## Calculated minimum direct gap, elastic constant C44, Poisson's ratio and Young's modulus for crystals of space group I4/mmm

For 10 crystals of space group I4/mmm we calculated the minimum direct gap, elastic constant C44, Poisson's ratio and Young's modulus with PBEsol, using Quantum ESPRESSO, and the results are collected in the following table.

```
crystal	minimum direct gap (eV)	C44 (GPa)	Poisson's ratio	Young's modulus (GPa)
SrCu2Se2	0.8	14.6	0.347	64.2
Rb2MgF4	6.6	14.9	0.281	58.2
BaCu2Se2	0.2	19.3	0.331	67.4
K2SrSb2O7	1.0	32.3	0.258	135.3
Mg2ZnO3	3.4	121.0	0.242	259.7
Sc2InN3	0.5	138.1	0.229	325.6
Sc3InN4	0.6	151.3	0.221	340.4
Sc2GaN3	0.4	155.7	0.220	355.2
Sc2AlN3	0.3	182.9	0.195	399.1
Al2GaN3	3.5	271.3	0.190	473.9
```

Of the crystals in the table, Al2GaN3 has the highest elastic constant C44, at 271.3 GPa, and SrCu2Se2 has the lowest elastic constant C44, at 14.6 GPa. As a rule of thumb for this table, the Poisson's ratio is lower in crystals whose elastic constant C44 is higher. Not every pair fits. BaCu2Se2 has an elastic constant C44 of 19.3 GPa and Rb2MgF4 one of 14.9 GPa, so the elastic constant C44 of BaCu2Se2 is higher, but the Poisson's ratio of BaCu2Se2 is higher: 0.331, compared with 0.281 for Rb2MgF4. Replacing one element by heavier members of its group, Sc2AlN3 182.9 GPa, Sc2GaN3 155.7 GPa, Sc2InN3 138.1 GPa, lowers the elastic constant C44 each time.